# Log entry, crystals of space group Cmmm that contain ruthenium: density and mean nearest-neighbour distance

We ran PBEsol calculations in Quantum ESPRESSO 7.5 on 8 crystals of space group Cmmm that contain ruthenium and collected their density and mean nearest-neighbour distance in the table below. The mean atomic mass column is taken from the formula, not from any of the runs.

| crystal | density (g/cm³) | mean nearest-neighbour distance (Å) | mean atomic mass (u) |
|---|---|---|---|
| NbRuW2O8 | 8.7 | 1.9739 | 57.5 |
| NbRuO4 | 6.5 | 1.9973 | 43.0 |
| ZrRu3N4 | 9.3 | 2.1155 | 56.3 |
| Al8CoNiRh2Ru4 | 7.7 | 2.5288 | 59.0 |
| Al8CoRh2IrRu4 | 8.6 | 2.5453 | 67.3 |
| Al6NiRh2Ru3 | 7.8 | 2.5466 | 60.8 |
| RhRu | 12.2 | 2.6273 | 102.0 |
| AgRu | 11.5 | 2.6667 | 104.5 |

The mean nearest-neighbour distance ranges from 1.9739 Å for NbRuW2O8 up to 2.6667 Å for AgRu. There is a rough trend in the table: a larger mean nearest-neighbour distance mostly comes with a higher mean atomic mass. For NbRuO4 and NbRuW2O8 the rule breaks down. The mean nearest-neighbour distance is 1.9973 Å for NbRuO4 and 1.9739 Å for NbRuW2O8, while the mean atomic mass is 43.0 u for NbRuO4 and 57.5 u for NbRuW2O8, so the mean atomic mass of NbRuO4 is lower.